### Density and volume per atom in a set of crystals that contain scandium

The table lists the density and volume per atom of 10 crystals that contain scandium, calculated with PBE in VASP 6.6.1. The mean atomic mass in the table is not a calculated result but follows directly from the formula.

```
crystal,density (g/cm³),mean atomic mass (u),volume per atom (Å³)
ScTi3N3 (P4/mmm),4.79,33,11.4
ScAl2As3 (P-62m),4.58,54,19.6
Sc4BP3 (P4/mmm),3.29,35,17.9
CaScB2 (P4mm),2.96,27,14.9
ScAl5 (P4/mmm),2.86,30,17.4
ScAl (rock salt),2.63,36,22.7
ScAl3 (P6/mmm),2.61,31,20.0
NaSc3 (P4/mmm),2.53,39,25.9
ScH5 (P6/mmm),2.09,8,6.6
K3ScSi (Pm-3m),0.98,38,64.6
```

Among these crystals, the volume per atom is largest for K3ScSi (64.6 Å³) and smallest for ScH5 (6.6 Å³). The volume per atom and the mean atomic mass tend to rise together: a larger volume per atom usually goes with a higher mean atomic mass. Compared with ScTi3N3, ScAl5 has a larger volume per atom (17.4 Å³ against 11.4 Å³) but a lower mean atomic mass (30 u against 33 u), which runs against the trend. ScAl and ScAl2As3 form another exception: ScAl has the larger volume per atom (22.7 Å³ against 19.6 Å³), but its mean atomic mass of 36 u is lower than the 54 u of ScAl2As3.